**Maximum atomic spin moments in a set of crystals of four elements**

The following table holds calculated values. It gives the maximum atomic spin moments for 14 crystals of four elements. The calculations used HSE06 in the unnamed code. The geometries come from an earlier relaxation with PBE, a separate method. Unlike the other columns, the mean atomic mass does not come from the calculations. It is read off the formula.

| crystal | mean atomic mass (u) | max. spin moment of an atom (μB) |
|---|---|---|
| Ba2NaRuO6 (Fm-3m) | 49.5 | 0.63 |
| LaTiAl2O6 (R32) | 33.7 | 0.77 |
| MgNiPd2O4 (C2/m) | 45.0 | 0.81 |
| Nb2WMoO8 (C2/m) | 49.5 | 1.22 |
| CsVAs2Te7 (C2) | 111.5 | 1.94 |
| ZrHfCrN3 (P3m1) | 60.6 | 2.28 |
| Nb4CrCN4 (R3m) | 49.2 | 2.42 |
| TiCo2SnO6 (R3) | 38.0 | 2.63 |
| ZrCo2WO8 (Amm2) | 43.4 | 2.92 |
| ZrMn2WO8 (Amm2) | 42.7 | 3.18 |
| Na3LiFe4S8 (P1) | 34.7 | 3.66 |
| Sc2Mn2N3Cl3 (P-6m2) | 34.8 | 3.90 |
| Ba2MnHgS4 (P4/mmm) | 82.3 | 4.21 |
| RbKDy2S4 (C2/m) | 72.2 | 4.99 |

The mean atomic mass does not follow the maximum atomic spin moment in any clear way here. The 3 crystals that contain sulfur have a mean maximum atomic spin moment of 4.29 μB. The remaining crystals have a mean of 2.06 μB.